Computed density and volume per atom for crystals of two elements

Using SevenNet-0 as implemented in SevenNet 0.13.0, we computed the density and volume per atom of 14 crystals of two elements. The table below summarizes these values. No calculation is needed for the mean atomic mass, which follows from the formula of each crystal.

| crystal | structure | density (g/cm³) | mean atomic mass (u) | volume per atom (Å³) |
|---|---|---|---|---|
| Na2Se | antifluorite | 2.540 | 42 | 27.225 |
| Zr5Ge3 | P6_3/mcm | 6.937 | 84 | 20.168 |
| Ge5Sn3 | R3 | 5.768 | 90 | 25.883 |
| Ta7Co6 | R-3m | 14.338 | 125 | 14.434 |
| PtGe2 | Pnnm | 10.260 | 113 | 18.361 |
| Si11C | Pmm2 | 2.412 | 27 | 18.410 |
| Ta4N5 | I4/m | 12.915 | 88 | 11.341 |
| SrSe | rock salt | 4.420 | 83 | 31.292 |
| Ca7La | P-6m2 | 2.092 | 52 | 41.621 |
| TaN | rock salt | 14.977 | 97 | 10.808 |
| AlCu3 | Cu3Au type | 7.249 | 54 | 12.462 |
| WC | WC type | 15.377 | 98 | 10.575 |
| SrGa2 | P6/mmm | 4.769 | 76 | 26.352 |
| Nb2O5 | C2/c | 4.953 | 38 | 12.731 |

There is a broad tendency for the volume per atom to be smaller in crystals whose density is higher. An exception is SrGa2: its density is higher than that of Si11C (4.769 g/cm³ against 2.412 g/cm³), yet its volume per atom is larger (26.352 Å³ against 18.410 Å³). Density is the mean atomic mass divided by the volume per atom, so SrGa2 can be denser than Si11C while taking up more room per atom. Its atoms average 76 u, compared with 27 u for Si11C.